## Mean nearest-neighbour distance and Poisson's ratio for a set of crystals that contain gallium

The following table summarises the mean nearest-neighbour distance and Poisson's ratio obtained so far for 9 crystals that contain gallium. Every value comes from a calculation with PBEsol, run in GPAW.

```
crystal       structure  mean nearest-neighbour distance (Å)  Poisson's ratio
GaIn2Sb3          I-4m2                                2.739            0.286
GaIr3        Cu3Au type                                2.712            0.357
AlGaInSb3          P3m1                                2.678            0.278
AlGa2Sb3           P3m1                                2.649            0.260
AlGaInAs3          P3m1                                2.486            0.285
Al4GaAs5            I-4                                2.461            0.267
Al2GaAs3             Cm                                2.461            0.265
AlGaIn2SeS3          Pm                                2.445            0.227
AgGaS2            I-42d                                2.356            0.369
```

As far as this table shows, the mean nearest-neighbour distance and the Poisson's ratio vary independently of each other. The Poisson's ratio ranges from 0.227 for AlGaIn2SeS3 up to 0.369 for AgGaS2. If we group together the 6 crystals that contain aluminium, their mean Poisson's ratio comes to 0.264, while the other crystals average 0.337.